Below are calculated formation energy, density and mean nearest-neighbour distance for 10 crystals that contain germanium. The calculations used PET-OMAD-S and ran in UPET. The mean atomic mass is simply worked out from the chemical formula, not from the calculations. Whether all of these crystals can be made is a separate question. These calculations do not answer it. Some of the crystals are known only on paper.

| crystal | structure | formation energy (eV/atom) | density (g/cm³) | mean atomic mass (u) | mean nearest-neighbour distance (Å) |
|---|---|---|---|---|---|
| Pt4Si3Ge | Pmc2_1 | -0.6757 | 12.807 | 117 | 2.432 |
| Si4Ge5Sn | I-4 | 0.0288 | 4.398 | 59 | 2.420 |
| Si3Ge | R3 | 0.0084 | 3.163 | 39 | 2.358 |
| GeSnSeS | Amm2 | -0.3135 | 5.465 | 76 | 2.680 |
| TaSi3Ge2C2 | Cm | 0.0693 | 6.364 | 54 | 2.035 |
| RhGe | P2_13 | -0.5749 | 10.287 | 88 | 2.454 |
| Mg2Ge | antifluorite | -0.2871 | 3.132 | 40 | 2.753 |
| Cd2Ge2N3Cl3 | R3 | -0.2512 | 5.211 | 52 | 2.127 |
| Ge3Sn4C | Pm | 0.3707 | 5.844 | 88 | 2.333 |
| SiGe2 | Cmcm | 0.0121 | 4.420 | 58 | 2.385 |

- At the top for mean nearest-neighbour distance stands Mg2Ge, with 2.753 Å. At the bottom stands TaSi3Ge2C2, with 2.035 Å.
- As a rule, the formation energy goes down as the mean nearest-neighbour distance goes up. It is a tendency, not a law.
- Si4Ge5Sn and Cd2Ge2N3Cl3 go against the trend. The mean nearest-neighbour distance is 2.420 Å for Si4Ge5Sn and 2.127 Å for Cd2Ge2N3Cl3. But the formation energy is 0.0288 eV/atom for Si4Ge5Sn and -0.2512 eV/atom for Cd2Ge2N3Cl3, so it is higher for Si4Ge5Sn.
- The same happens with Mg2Ge and Pt4Si3Ge. Of the two, Mg2Ge has the larger mean nearest-neighbour distance (2.753 Å against 2.432 Å). Its formation energy, though, is higher: -0.2871 eV/atom against -0.6757 eV/atom.
- Compare Pt4Si3Ge and Si4Ge5Sn. Their mean nearest-neighbour distance barely differs: 2.432 Å against 2.420 Å. Their formation energy does: -0.6757 eV/atom against 0.0288 eV/atom.